The table holds 9 crystals of space group P6/mmm. It lists their density and volume per atom. VASP 6.6.1 was used to compute these with PBE. Mean atomic mass is taken from the formula. It is not part of the computed results.

| crystal | density (g/cm³) | volume per atom (Å³) | mean atomic mass (u) |
|---|---|---|---|
| Rb4Sn | 1.9 | 82.42 | 92.12 |
| CsSc | 2.5 | 59.09 | 88.93 |
| Ge3Sn2 | 4.4 | 34.62 | 91.06 |
| Y3Zr2F | 4.2 | 30.87 | 78.03 |
| GeSn2 | 6.7 | 25.65 | 103.35 |
| Hf2NbN2 | 6.6 | 23.91 | 95.58 |
| YHf2Ge3 | 8.6 | 21.48 | 110.63 |
| SnSb2C3 | 6.7 | 16.43 | 66.38 |
| RuMoB4 | 7.6 | 8.73 | 40.04 |

The density ranges from 1.9 g/cm³ to 8.6 g/cm³. The low end is Rb4Sn. The high end is YHf2Ge3. The volume per atom mostly falls as the density grows. A few crystals may break this pattern. An exception: Ge3Sn2 has a density of 4.4 g/cm³, above the 4.2 g/cm³ of Y3Zr2F. Its volume per atom, 34.62 Å³, is larger than the 30.87 Å³ of Y3Zr2F. Compare Ge3Sn2 with Y3Zr2F. The atoms of Ge3Sn2 have a mean mass of 91.06 u. Those of Y3Zr2F have 78.03 u. This difference more than makes up for the larger volume per atom of Ge3Sn2. It is the reason Ge3Sn2 is denser.